Calculations with PET-OMat-S in UPET gave the minimum optical phonon frequency and density shown here. The table contains 19 crystals of two elements.

```
crystal	min. optical phonon at Γ (cm⁻¹)	density (g/cm³)
Hf3Mn (P4/mmm)	67.91	12.928
GeSn (wurtzite)	30.35	5.284
CuO (P4_2/mmc)	165.63	5.960
Nb2V (I4/mmm)	154.01	7.826
Al3Cu (P4/mmm)	90.09	4.034
Pd2Si (P-62m)	19.89	9.256
BaSn2 (P-3m1)	84.77	5.655
NiAg3 (Pmm2)	63.63	9.912
TiO2 (Pa-3)	-233.51	4.511
ThCu2 (P6/mmm)	118.66	10.261
NiCu7 (Fm-3m)	117.63	8.991
SbSe3 (P4/mmm)	36.63	6.011
Zr3Mn (P4/mmm)	75.84	6.970
CuRu2 (fluorite)	108.89	9.817
Ti2Al3 (R-3m)	47.37	3.528
Ag2F (CdI2 type)	76.74	8.403
CoSi (Pmmn)	161.88	6.469
Si7Sn (P-43m)	97.62	2.969
TiSi2 (fluorite)	235.95	3.301
```

Among these crystals, the density is highest for Hf3Mn (12.928 g/cm³). It is lowest for Si7Sn (2.969 g/cm³). In this table, the minimum optical phonon frequency does not follow the density in any clear way. The 3 crystals that contain titanium have a mean density of 3.780 g/cm³. The other crystals have a mean of 7.547 g/cm³. Negative entries in the phonon table denote imaginary frequencies. An imaginary frequency shows that the structure is not stable in this form.